We run VASP with PBEsol on 12 crystals of two elements and report their calculated density of states near the Fermi level, density, Fermi velocity and volume per atom in the table.

```
crystal            DOS within 0.2 eV of the Fermi level (states/eV per atom)  density (g/cm³)  mean Fermi velocity (×10⁵ m/s)  volume per atom (Å³)
NbSi2 (P6/mmm)                                                          0.50             5.72                            7.63                 14.44
Zn3Au (Fm-3m)                                                           0.20            11.09                           14.25                 14.71
CoAg3 (Pmm2)                                                            0.99            10.43                            2.62                 15.22
Co2Pd (P4/mmm)                                                          1.71             8.13                            2.34                 15.27
TaGa2 (P6/mmm)                                                          0.49            11.30                            4.58                 15.69
ZrPd (CsCl type)                                                        1.14             9.06                            5.00                 18.12
Re2Pb (I4/mmm)                                                          0.69            17.68                            4.54                 18.15
LiIn (CsCl type)                                                        0.29             5.38                           12.38                 18.78
PdBi (rock salt)                                                        0.51            11.72                           10.67                 22.34
YZn (rock salt)                                                         1.07             5.18                            3.44                 24.75
Mg2Pb (CdI2 type)                                                       0.32             5.69                           10.40                 24.90
AgBi3 (Cmmm)                                                            0.52            11.14                            8.11                 27.39
```

In this table, the volume per atom and the Fermi velocity show no clear relation. Despite a similar volume per atom, 14.44 Å³ for NbSi2 and 14.71 Å³ for Zn3Au, the two differ clearly in the Fermi velocity: 7.63 ×10⁵ m/s against 14.25 ×10⁵ m/s. The table places AgBi3 at the top in volume per atom, with 27.39 Å³, and NbSi2 at the bottom, with 14.44 Å³.